Calculations with r2SCAN in the unnamed code have given us the substitution energy, density of states near the Fermi level, change in volume per atom and distance to the site's neighbours of 9 titanium-doped crystals, which are set out in the table below.

```
crystal	crystal structure	defect	substitution energy (eV)	DOS within 0.4 eV of the Fermi level (states/eV per atom)	change in volume (%)	mean distance to neighbours (Å)
ZrHfSn	P-62m	Ti-doped, cell of 27 atoms	0.0	0.560	-0.794	2.7800
NbWMo	P3m1	Ti-doped, cell of 27 atoms	-0.1	0.522	-0.489	2.7714
NbB2	P6/mmm	Ti-doped, cell of 24 atoms	-1.2	0.308	-0.933	2.4147
TaIrO4	Pmn2_1	Ti-doped, cell of 24 atoms	-1.6	0.305	-1.371	2.0156
Hf2CN	P-3m1	Ti-doped, cell of 36 atoms	0.4	0.276	-0.876	2.2597
ZrAl3	I4/mmm	Ti-doped, cell of 32 atoms	0.5	0.263	-1.178	2.8551
ZrTe	WC type	Ti-doped, cell of 36 atoms	0.8	0.245	-0.580	2.8737
ZrHfH4	Imma	Ti-doped, cell of 24 atoms	0.4	0.230	-2.644	1.9797
Y4ScAs5	I4/m	Ti-doped, cell of 40 atoms	1.7	0.153	-0.921	2.7416
```

The table suggests that a higher substitution energy goes, more often than not, with a lower density of states near the Fermi level. This tendency does not hold everywhere. Ti-doped ZrHfSn has a higher substitution energy than Ti-doped TaIrO4 (0.0 eV against -1.6 eV), yet its density of states near the Fermi level of 0.560 states/eV per atom is higher than the 0.305 states/eV per atom of Ti-doped TaIrO4. Of all the entries, Ti-doped Y4ScAs5 shows the highest substitution energy, namely 1.7 eV, and Ti-doped TaIrO4 the lowest, namely -1.6 eV. The defect energies are for neutral defects, taking the pure elements as the reservoir for the atoms that are added or removed.